# Table of band gap and ionisation energy for films that contain silicon

Below are calculated values of band gap and ionisation energy for 10 films that contain silicon. All calculations used r2SCAN+D3(BJ) in the unnamed code.

| crystal | crystal structure | film | band gap (eV) | ionisation energy (eV) |
|---|---|---|---|---|
| SiO2(100) | rutile | 8.4 Å | 5.659 | 9.09 |
| Si2N2O(010) | – | 8 Å, N at the surface | 3.584 | 6.76 |
| SiGeO4(010) | Cmmm | 9.2 Å | 2.846 | 7.86 |
| Si3N4(0001) | P6_3/m | 5.8 Å | 2.809 | 6.36 |
| Si6P2N4O3(010) | – | 8 Å, P at the surface | 1.940 | 5.69 |
| Si5Se2O8(10-10) | – | 7 Å, Se at the surface | 1.862 | 6.39 |
| Ga2SiGeO7(010) | Cm | 4.1 Å | 1.405 | 6.36 |
| Si6As2N4O3(010) | – | 8 Å, As at the surface | 1.308 | 5.20 |
| SiSn(10-10) | wurtzite | 11.0 Å, H-capped | 1.010 | 4.56 |
| SiGeSnN4(010) | P2_1/m | 7.8 Å | 0.480 | 5.87 |

The ionisation energy ranges from 4.56 eV for SiSn(10-10) to 9.09 eV for SiO2(100). Crystals with a higher ionisation energy mostly have a larger band gap as well. Ga2SiGeO7(010) departs from the tendency relative to Si6P2N4O3(010): a higher ionisation energy (6.36 eV against 5.69 eV) with a smaller band gap (1.405 eV against 1.940 eV).